Using UPET at the PET-OMat-S level, the surface energy and mean nearest-neighbour distance were computed for 10 films with (11-20) faces, and the table below reports them.

| crystal | crystal structure | film | surface energy (J/m²) | mean nearest-neighbour distance (Å) |
|---|---|---|---|---|
| InAgSe2(11-20) | P3m1 | 8.6 Å | 0.134 | 2.584 |
| CsKBr2(11-20) | R-3m | 5.0 Å | 0.141 | 3.245 |
| MnTe(11-20) | NiAs type | 4.2 Å | 0.198 | 2.787 |
| CoTe(11-20) | NiAs type | 3.9 Å | 0.201 | 2.507 |
| Al2PN(11-20) | R-3m | 6.3 Å | 0.331 | 2.025 |
| Mg3Te2S(11-20) | P-3m1 | 10.0 Å | 0.486 | 2.697 |
| Al2GaP3(11-20) | P3m1 | 7.7 Å | 0.837 | 2.349 |
| GaIn2N3(11-20) | P3m1 | 5.1 Å | 1.319 | 2.002 |
| NbMoN2(11-20) | P-6m2 | 5.9 Å | 1.478 | 2.065 |
| V2C(11-20) | CdI2 type | 5.7 Å | 3.363 | 1.968 |

As a broad tendency, the crystals with a larger mean nearest-neighbour distance are the ones with a lower surface energy, though not in every case. The tendency does not hold for MnTe(11-20) and InAgSe2(11-20). Here the crystal with the larger mean nearest-neighbour distance is MnTe(11-20) (2.787 Å against 2.584 Å), but the surface energy of MnTe(11-20) (0.198 J/m²) is higher than that of InAgSe2(11-20) (0.134 J/m²). The tendency is broken by Mg3Te2S(11-20) and CoTe(11-20) as well, since Mg3Te2S(11-20) has the larger mean nearest-neighbour distance (2.697 Å against 2.507 Å) while its surface energy, 0.486 J/m², is higher than the 0.201 J/m² of CoTe(11-20). Of the crystals in the table, V2C(11-20) has the highest surface energy, at 3.363 J/m², and InAgSe2(11-20) the lowest surface energy, at 0.134 J/m². Although the mean nearest-neighbour distance of GaIn2N3(11-20) (2.002 Å) is close to that of V2C(11-20) (1.968 Å), their surface energy differs clearly, at 1.319 J/m² against 3.363 J/m².